### A table of densities of states near the Fermi level for crystals of two elements

Here we have calculated the densities of states near the Fermi level for 8 crystals of two elements, using BLYP as the method and SIESTA 5.4.2 as the program, and collected the results in a table. It is important to know that the atomic positions and cell shapes came from an earlier relaxation with PBEsol. The values of mean atomic mass are not outcomes of the calculations but follow from the formula of each crystal.

\begin{tabular}{lrr}
\hline
crystal & DOS within 0.2 eV of the Fermi level (states/eV per atom) & mean atomic mass (u) \\
\hline
IrRu3 (R-3m) & 0.99 & 123.9 \\
HfN (rock salt) & 0.30 & 96.2 \\
HfTi2 (C2/m) & 1.63 & 91.4 \\
Zr3Hf (P6\_3/mmc) & 0.95 & 113.0 \\
SiC (Pm) & 0.23 & 20.0 \\
NiCu (R-3m) & 0.87 & 61.1 \\
TiSi (Pnma) & 0.30 & 38.0 \\
TiSi (Cmmm) & 0.53 & 38.0 \\
\hline
\end{tabular}

There is a clear trend between the mean atomic mass and the density of states near the Fermi level. On the whole, the crystals with a higher mean atomic mass also show a higher density of states near the Fermi level. We should not expect the rule to hold for every pair. For HfN and NiCu, the mean atomic mass values are 96.2 u and 61.1 u, so HfN has the higher one, but the density of states near the Fermi level values are 0.30 states/eV per atom and 0.87 states/eV per atom, and the density of states near the Fermi level of HfN is lower. Averaged over the 3 crystals that contain silicon, the density of states near the Fermi level is 0.35 states/eV per atom. For all the other crystals, the average is 0.95 states/eV per atom. Of all the crystals listed, HfTi2 has the highest density of states near the Fermi level (1.63 states/eV per atom) and SiC the lowest (0.23 states/eV per atom).